## Crystals that contain cobalt, calculated density, Poisson's ratio and bulk modulus

Calculated density, Poisson's ratio and bulk modulus of 8 crystals that contain cobalt (MACE-MPA-0, MACE 0.3.16).

| crystal | density (g/cm³) | Poisson's ratio | bulk modulus (GPa) |
|---|---|---|---|
| Al2CoNi (P2_1) | 5.87 | 0.2751 | 155.97 |
| Zr3CoPd2Ge3 (Amm2) | 8.41 | 0.2901 | 151.16 |
| Co2NiPd (P2_1/m) | 9.59 | 0.3071 | 185.19 |
| Co2NiPt5Si8 (Cm) | 10.21 | 0.3149 | 188.00 |
| FeCoNi (I4mm) | 8.51 | 0.3174 | 172.82 |
| Co2NiCu3Ir2 (P1) | 12.60 | 0.3230 | 196.25 |
| CoNi3Pd2 (C2) | 9.82 | 0.3404 | 183.65 |
| CoNiSi (half-Heusler) | 6.17 | 0.4731 | 139.81 |

The density ranges from 5.87 g/cm³ for Al2CoNi to 12.60 g/cm³ for Co2NiCu3Ir2. A higher density tends to go with a higher bulk modulus, with some exceptions. Zr3CoPd2Ge3 is an exception: its density is higher than that of Al2CoNi (8.41 g/cm³ against 5.87 g/cm³), yet its bulk modulus is lower (151.16 GPa against 155.97 GPa).

Calculations of this kind cannot tell whether each crystal can be made, and some of them exist only on paper.